Computed volume per atom, density and band gap of crystals that contain selenium

For 14 crystals that contain selenium, the table gives the volume per atom, density and band gap. The values come from calculations with r2SCAN+D3(BJ)-ATM, carried out in the unnamed plane-wave code.

<table>
<tr><th>crystal</th><th>structure</th><th>volume per atom (Å³)</th><th>density (g/cm³)</th><th>band gap (eV)</th></tr>
<tr><td>ReW3Se3S5</td><td>P3m1</td><td>19.19</td><td>8.2</td><td>0.000</td></tr>
<tr><td>W2SeS3</td><td>C2/m</td><td>18.90</td><td>8.0</td><td>1.109</td></tr>
<tr><td>WMoSe4</td><td>Pmmn</td><td>20.80</td><td>7.9</td><td>1.075</td></tr>
<tr><td>Nb2Se3</td><td>P2_1/m</td><td>20.26</td><td>6.9</td><td>0.000</td></tr>
<tr><td>Bi2Sb2Te3Se3</td><td>Cm</td><td>31.14</td><td>6.8</td><td>0.697</td></tr>
<tr><td>NbMoSe4</td><td>Pmma</td><td>21.50</td><td>6.5</td><td>0.000</td></tr>
<tr><td>In4GeSb2Se</td><td>I-42m</td><td>32.06</td><td>5.5</td><td>0.000</td></tr>
<tr><td>ZnCdSe2</td><td>P-4m2</td><td>25.33</td><td>5.5</td><td>1.339</td></tr>
<tr><td>Mg2Cd2HgTe2Se3</td><td>P1</td><td>30.12</td><td>5.3</td><td>1.416</td></tr>
<tr><td>Sn3Se4S2</td><td>C2/m</td><td>25.52</td><td>5.3</td><td>1.207</td></tr>
<tr><td>GaCuSeS</td><td>Cc</td><td>19.90</td><td>5.1</td><td>0.963</td></tr>
<tr><td>Mg2SeS</td><td>P4/mmm</td><td>18.78</td><td>3.5</td><td>2.869</td></tr>
<tr><td>Al4Se3S</td><td>P3m1</td><td>24.28</td><td>3.2</td><td>1.545</td></tr>
<tr><td>H16Se2C11</td><td>P-1</td><td>9.46</td><td>1.9</td><td>1.586</td></tr>
</table>

On the whole, the crystals with the larger band gap are those with the lower density. W2SeS3 and In4GeSb2Se form an exception. The band gap of W2SeS3 (1.109 eV) is larger than that of In4GeSb2Se (0.000 eV). Even so, the density of W2SeS3 (8.0 g/cm³) is higher than that of In4GeSb2Se (5.5 g/cm³).